A survey of net spin moment per atom, elastic constant C13 and transverse speed of sound in crystals of space group R-3

All entries in the table below, the net spin moment per atom, elastic constant C13 and transverse speed of sound of 10 crystals of space group R-3, are results of calculations with PBE performed in the unnamed code.

```
crystal    net moment per atom (μB)  C13 (GPa)  transverse speed of sound (km/s)
HfNiO3                        0.400         98                               2.8
MgCoO3                        0.200         98                               4.3
MnCoO3                        0.000        130                               3.1
HfCoO3                        0.600         97                               2.4
TiMnO3                        1.000         94                               3.6
MgCuO3                        0.200         94                               3.8
TiNiO3                        0.400        113                               4.0
MnNiO3                        0.200        125                               4.2
La2FeBiO6                     0.500         48                               2.3
MgMnO3                        0.600         92                               4.6
```

The elastic constant C13 is highest for MnCoO3 (130 GPa) and lowest for La2FeBiO6 (48 GPa). The elastic constant C13 and the net spin moment per atom broadly run against each other: where the elastic constant C13 is higher, the net spin moment per atom is usually smaller. Compare HfNiO3 with MgCuO3. Although HfNiO3 has the higher elastic constant C13 (98 GPa versus 94 GPa), its net spin moment per atom of 0.400 μB is larger than that of MgCuO3, which is 0.200 μB.